**Effective hole mass and band gap of crystals that contain strontium**

Below, 7 crystals that contain strontium are listed together with their effective hole mass and band gap. All values were obtained from calculations with r2SCAN in GPAW.

```
crystal             hole mass (mₑ)  band gap (eV)
Sr2SeS (P4/mmm)               0.51          2.798
Sr2TiPbO6 (P4/mmm)            0.53          0.729
SrS2 (I4/mmm)                 0.91          1.897
BaSr2Ti3O9 (P-3m1)            1.16          2.228
Ba2SrTi3O9 (Cm)               1.19          2.553
SrCO3 (R-3c)                  2.77          5.352
SrAlGeH (P3m1)                5.50          1.024
```

Within this set, the band gap gives no clear indication of the effective hole mass. With 5.352 eV, the band gap of SrCO3 is the largest in the table. That of Sr2TiPbO6, 0.729 eV, is the smallest. Some of these crystals exist only on paper, and calculations of this kind do not reveal whether all of them can be made.